Drude plasma energy, product of resistivity and mean free path, mean nearest-neighbour distance and Fermi velocity of crystals of the CsCl type

We list 10 crystals of the CsCl type in the table below. Each row shows the Drude plasma energy, product of resistivity and mean free path, mean nearest-neighbour distance and Fermi velocity of one crystal. These values were computed with PBE in VASP.

| crystal | Drude plasma energy (eV) | resistivity × mean free path (×10⁻¹⁶ Ω m²) | mean nearest-neighbour distance (Å) | mean Fermi velocity (×10⁵ m/s) |
|---|---|---|---|---|
| MgAg | 8.424 | 9.30 | 2.887 | 12.631 |
| LiHg | 8.005 | 9.31 | 2.888 | 11.611 |
| OsSi | 6.217 | 15.27 | 2.564 | 8.748 |
| NbW | 8.097 | 6.84 | 2.805 | 7.748 |
| TaMo | 7.873 | 6.93 | 2.797 | 7.514 |
| TiOs | 4.371 | 19.82 | 2.679 | 7.416 |
| TaNb | 8.863 | 4.11 | 2.870 | 5.262 |
| VFe | 5.430 | 5.82 | 2.493 | 2.939 |
| TiAl | 4.252 | 8.43 | 2.758 | 2.684 |
| MnAl | 4.608 | 8.48 | 2.549 | 2.617 |

Where the Drude plasma energy is higher, the mean nearest-neighbour distance is usually larger too. Compare VFe with TiAl. The Drude plasma energy is higher for VFe (5.430 eV against 4.252 eV). The mean nearest-neighbour distance is smaller for VFe (2.493 Å against 2.758 Å). This runs against the tendency. Likewise, TaNb has a higher Drude plasma energy than LiHg, with 8.863 eV against 8.005 eV. Despite this, the mean nearest-neighbour distance of TaNb is smaller than that of LiHg, with 2.870 Å against 2.888 Å. The largest mean nearest-neighbour distance belongs to LiHg. The smallest mean nearest-neighbour distance belongs to VFe.